For 8 crystals of three elements, the table lists minimum optical phonon frequency, formation energy and mean nearest-neighbour distance as calculated at the SevenNet-0 level in SevenNet.

| crystal | structure | min. optical phonon at Γ (cm⁻¹) | formation energy (eV/atom) | mean nearest-neighbour distance (Å) |
|---|---|---|---|---|
| ScGaO3 | R3m | 83.7 | -2.4909 | 2.0545 |
| Zn2SiO4 | Cmmm | 80.8 | -1.8295 | 1.8304 |
| YNbPt2 | Amm2 | 55.3 | -0.8555 | 2.7656 |
| LiMn2Te4 | spinel | 13.1 | -0.2832 | 2.7311 |
| SrPtRu | Imma | -162.3 | -0.2770 | 2.8341 |
| HfGe5N8 | F-43m | 132.6 | -0.2204 | 1.9901 |
| TaNbC2 | P-6 | 71.7 | -0.1592 | 2.1366 |
| FeCo3Ni4 | P2/m | 125.2 | -0.0131 | 2.4703 |

On the whole, the minimum optical phonon frequency falls as the mean nearest-neighbour distance rises, though not for every pair. FeCo3Ni4 goes against this. Its mean nearest-neighbour distance is larger than that of Zn2SiO4 (2.4703 Å against 1.8304 Å), yet its minimum optical phonon frequency is higher (125.2 cm⁻¹ against 80.8 cm⁻¹). The minimum optical phonon frequency ranges from -162.3 cm⁻¹ for SrPtRu to 132.6 cm⁻¹ for HfGe5N8. Where the table gives a negative phonon frequency, the frequency is imaginary. In that case I regard the structure as unstable in this form.